For 11 crystals of space group P4/mmm we calculated the maximum zone-centre phonon frequency without LO shift and mean nearest-neighbour distance with PBE in the unnamed plane-wave code, and the results are in the table below.

| crystal | max. phonon at Γ, no LO shift (cm⁻¹) | mean nearest-neighbour distance (Å) |
|---|---|---|
| CaZr2SnSe6 | 253 | 2.82 |
| SrCa2Zr3O9 | 793 | 2.24 |
| Sr2NbPbO6 | 699 | 2.23 |
| RbKCl2 | 134 | 3.28 |
| ZrHfGe2O6 | 780 | 2.23 |
| TaAlSn2O6 | 711 | 2.08 |
| CuAu | 185 | 2.72 |
| Ta3NbO8 | 566 | 2.12 |
| ZrTi2Pb3O9 | 704 | 2.15 |
| GaInTe2 | 115 | 3.05 |
| Eu2TeS | 152 | 3.12 |

The mean nearest-neighbour distance ranges from 2.08 Å for TaAlSn2O6 up to 3.28 Å for RbKCl2. There is a rough trend that the maximum zone-centre phonon frequency without LO shift is lower where the mean nearest-neighbour distance is larger. SrCa2Zr3O9 and Ta3NbO8 go the other way. Although the mean nearest-neighbour distance of SrCa2Zr3O9 (2.24 Å) is larger than that of Ta3NbO8 (2.12 Å), the maximum zone-centre phonon frequency without LO shift of SrCa2Zr3O9 (793 cm⁻¹) is higher than that of Ta3NbO8 (566 cm⁻¹).